I ran PBEsol calculations in VASP on 11 crystals that contain aluminium to get their degree of spin polarisation near the Fermi level and density of states near the Fermi level. The table gives the results. Before these calculations I relaxed the structures with PBE.

\begin{tabular}{lrr}
\hline
crystal & degree of spin polarisation (\%) & DOS within 0.2 eV of the Fermi level (states/eV per atom) \\
\hline
Y2AlFeO6 (Fm-3m) & 100 & 0.39 \\
TiAl2Ir (I4/mmm) & 78 & 0.83 \\
LaCeAl2Si2 (Imm2) & 77 & 1.35 \\
AlFe (CsCl type) & 76 & 1.12 \\
AlCo3 (Immm) & 61 & 1.06 \\
AlFeBi2O6 (P4/mmm) & 59 & 0.33 \\
TiAlCoPt (Pmmm) & 27 & 0.74 \\
CrAlCuSb (P2\_1) & 12 & 0.56 \\
MnCrAlSb (P2\_1) & 5 & 0.77 \\
AlFe3Mo3Ge (Pm) & 4 & 0.83 \\
MnAl2Cu (P4/mmm) & 2 & 0.40 \\
\hline
\end{tabular}

Of all entries, LaCeAl2Si2 comes out with the highest density of states near the Fermi level (1.35 states/eV per atom), while AlFeBi2O6 has the lowest (0.33 states/eV per atom). I see no clear relation between the density of states near the Fermi level and the degree of spin polarisation near the Fermi level in this table.